## Density, elastic constant C12 and mean nearest-neighbour distance computed for a set of crystals that contain cadmium

We report the density, elastic constant C12 and mean nearest-neighbour distance of 12 crystals that contain cadmium. All values were computed with PBEsol in VASP 6.6.1.

| crystal | structure | density (g/cm³) | C12 (GPa) | mean nearest-neighbour distance (Å) |
|---|---|---|---|---|
| Cd4Te3Se | Pm-3m | 7.28 | 35 | 2.9622 |
| Lu2CdS4 | spinel | 5.97 | 63 | 2.5629 |
| MgGa4CdO8 | F-43m | 5.86 | 149 | 2.0094 |
| Zn3CdTe2Se2 | P3m1 | 5.64 | 40 | 2.5377 |
| Cd4Te2SeS | R3m | 5.60 | 37 | 2.6549 |
| ZnCd3Se4 | P-43m | 5.59 | 48 | 2.5251 |
| Zn3CdSe4 | P-4m2 | 5.45 | 32 | 2.4699 |
| Zn2CdHgS4 | P3m1 | 5.38 | 52 | 2.3763 |
| MgCd3Te4 | P-43m | 5.32 | 34 | 2.7961 |
| SrCdF4 | P4/nmm | 5.28 | 80 | 2.4020 |
| ZnCdSi2As4 | I-4 | 4.91 | 52 | 2.4086 |
| Cs2CdPbCl6 | Fm-3m | 4.19 | 16 | 2.8658 |

Crystals with a higher elastic constant C12 tend to have a smaller mean nearest-neighbour distance. The trend is not strict. Lu2CdS4 and Zn3CdSe4 run against this trend. Lu2CdS4 has the higher elastic constant C12 (63 GPa against 32 GPa). Yet its mean nearest-neighbour distance is larger (2.5629 Å against 2.4699 Å). MgGa4CdO8 has the highest elastic constant C12 in the table, at 149 GPa. Cs2CdPbCl6 has the lowest, at 16 GPa.